Table of band gap and minimum optical phonon frequency for crystals with the cubic perovskite structure that contain oxygen

This page collects 10 crystals with the cubic perovskite structure that contain oxygen together with their band gap and minimum optical phonon frequency, which we calculated with LAK using VASP.

```
crystal  band gap (eV)  min. optical phonon at Γ (cm⁻¹)
SrTiO3            2.40                           −97.58
SnPbO3            2.38                          −103.57
PbZrO3            2.87                          −129.88
TiGeO3            2.44                          −249.49
AgNbO3            1.88                          −256.23
SrZrO3            3.98                           −54.94
LiNbO3            2.21                          −237.74
KNbO3             1.98                          −280.52
SrHfO3            4.53                            45.68
PbTiO3            2.20                          −170.08
```

- The minimum optical phonon frequency ranges from −280.52 cm⁻¹ for KNbO3 up to 45.68 cm⁻¹ for SrHfO3.
- Sorting the table by minimum optical phonon frequency shows the band gap mostly rising with it, so crystals with a higher minimum optical phonon frequency usually have a larger band gap.
- The tendency does not hold for SrTiO3 and PbZrO3. Although the minimum optical phonon frequency of SrTiO3 is higher (−97.58 cm⁻¹ against −129.88 cm⁻¹), its band gap is smaller than that of PbZrO3 (2.40 eV against 2.87 eV).
- The series SrTiO3 −97.58 cm⁻¹, SrZrO3 −54.94 cm⁻¹, SrHfO3 45.68 cm⁻¹ replaces one element by the next heavier one in its group, and the minimum optical phonon frequency increases each time.

A negative number in the frequency column stands for an imaginary phonon frequency, so a structure that shows one is not stable in this form.